Electron affinity, minimum direct gap and ionisation energy for films that contain aluminium

This table holds calculated electron affinity, minimum direct gap and ionisation energy of 10 films that contain aluminium. Method: LDA, program: VASP. Atomic positions and cells were first relaxed with PBEsol.

| crystal | crystal structure | film | electron affinity (eV) | minimum direct gap (eV) | ionisation energy (eV) |
|---|---|---|---|---|---|
| AlPS4(100) | I-4 | 8.3 Å | 4.696 | 2.062 | 6.584 |
| AlAgSeS(010) | Cc | 8.2 Å | 4.228 | 1.858 | 5.968 |
| AlN(10-10) | wurtzite | 10.8 Å | 3.273 | 2.771 | 5.956 |
| AlGa2In2P5(010) | Imm2 | 4.0 Å | 4.030 | 1.540 | 5.570 |
| Al5As4P(100) | Imm2 | 6.0 Å | 5.327 | 0.509 | 5.561 |
| AlInSbAs(11-20) | R3m | 4.3 Å | 3.925 | 1.491 | 5.397 |
| AlIn2As3(010) | Imm2 | 18.9 Å | 4.497 | 0.656 | 5.152 |
| Al2CS(11-20) | R3m | 6.9 Å | 4.014 | 1.113 | 5.085 |
| VAlC2(11-20) | R3m | 8.1 Å | 4.179 | 0.672 | 4.786 |
| Al5InN6(010) | C2/m | 13.3 Å | 4.239 | 0.413 | 4.652 |

AlN(10-10) has the largest minimum direct gap in the table, 2.771 eV, and Al5InN6(010) the smallest, 0.413 eV. Crystals with a higher ionisation energy mostly have a larger minimum direct gap as well.

Compare Al5As4P(100) and Al2CS(11-20): the ionisation energy is higher for Al5As4P(100) (5.561 eV, against 5.085 eV), but the minimum direct gap is smaller (0.509 eV, against 1.113 eV). AlGa2In2P5(010) and Al5As4P(100) match in ionisation energy (5.570 eV against 5.561 eV) but not in minimum direct gap (1.540 eV against 0.509 eV).